In this experiment the heat capacity at 300 K, longitudinal speed of sound and Poisson's ratio of 7 crystals that contain arsenic were computed with PBEsol, and VASP was used for all runs. The table collects the results.

\begin{tabular}{lrrrr}
\hline
crystal & structure & isobaric heat capacity at 300 K (J/(K·mol of atoms)) & longitudinal speed of sound (km/s) & Poisson's ratio \\
\hline
MgGeAs2 & I-42d & 23 & 4.7 & 0.31 \\
PdPt3As8 & R-3 & 23 & 5.1 & 0.26 \\
YCuAs2 & P4/nmm & 25 & 5.1 & 0.26 \\
OsAsS & P2\_1/c & 22 & 5.9 & 0.23 \\
Y4AsP3 & Pm-3m & 23 & 5.9 & 0.22 \\
Ba2Mg4SbAs3 & Cm & 24 & 4.5 & 0.22 \\
BAs & wurtzite & 17 & 7.8 & 0.15 \\
\hline
\end{tabular}

In the longitudinal speed of sound column, the top value is found for BAs and the bottom value for Ba2Mg4SbAs3, 7.8 km/s and 4.5 km/s respectively. In most pairs of crystals, the one with the higher heat capacity at 300 K has the lower longitudinal speed of sound. The heat capacity at 300 K of YCuAs2 is higher than that of MgGeAs2, 25 J/(K·mol of atoms) compared with 23 J/(K·mol of atoms), and still its longitudinal speed of sound is higher: 5.1 km/s for YCuAs2, 4.7 km/s for MgGeAs2.